# Lattice parameter c and band gap of crystals of the CdI2 type that contain chlorine

The table lists 6 crystals of the CdI2 type that contain chlorine with their lattice parameter c and band gap. We calculate all values with PBE+D3(BJ) in VASP 6.6.1.

| crystal | c (Å) | band gap (eV) |
|---|---|---|
| BeCl2 | 5.7443 | 5.83 |
| MgCl2 | 5.8484 | 5.57 |
| CdCl2 | 5.8014 | 3.50 |
| VCl2 | 5.6070 | 1.22 |
| CuCl2 | 5.5526 | 0.00 |
| TiCl2 | 6.2420 | 0.00 |

In this table the lattice parameter c and the band gap show no clear relation.